Table of calculated minimum direct gaps: crystals that contain sulfur

The values in this table come from SCAN+rVV10 calculations in VASP and cover the minimum direct gaps of 7 crystals that contain sulfur. The crystal structures come from a prior relaxation with r2SCAN. We take the mean atomic mass from the formula, not from the calculations.

```
crystal    structure  mean atomic mass (u)  minimum direct gap (eV)
GaCuSeS          P-4                 61.08                    0.808
ZnIn4P4S         R3m                 68.06                    0.882
CdAg2SiS4      I-42m                 60.56                    1.446
CuBSeS           P-4                 46.35                    1.829
AlCuSeS          P-4                 50.39                    1.860
CdZnS2        Pmn2_1                 60.48                    1.881
CuCSN         P6_3mc                 30.41                    2.541
```

Where the minimum direct gap is larger, the mean atomic mass is mostly lower. Counter to this tendency, the mean atomic mass of CdZnS2 (60.48 u) is higher than that of CuBSeS (46.35 u), even though the minimum direct gap of CdZnS2 is larger (1.881 eV vs 1.829 eV).